### Calculated defect formation energy and density of states near the Fermi level of point defects in crystals that contain indium

We report here the defect formation energy and density of states near the Fermi level of 6 point defects in crystals that contain indium, as calculated at the PBE level in Quantum ESPRESSO 7.5.

```
crystal      crystal structure                                             defect  defect formation energy (eV)  DOS within 0.4 eV of the Fermi level (states/eV per atom)
Ti4AlInN2                P-6m2  In-on-Ti antisite (site 1 of 2), cell of 32 atoms                           3.8                                                      0.492
Ga4In2As3N3               P3m1         Ga vacancy (site 4 of 4), cell of 35 atoms                           1.8                                                      0.239
In4P3N                   P-43m                 P-on-In antisite, cell of 32 atoms                           1.1                                                      0.065
GaIn2As2N                 P3m1                In-on-Ga antisite, cell of 24 atoms                           0.8                                                      0.107
In2Ni3S2                  R-3m                       Ni vacancy, cell of 27 atoms                           0.7                                                      0.472
In3SbAsN                  P3m1                   N interstitial, cell of 25 atoms                           0.7                                                      0.255
```

We find no evident correlation between the density of states near the Fermi level and the defect formation energy across these crystals.

In each case the defect carries no charge, and the energy is referenced to exchange of atoms with the pure elements.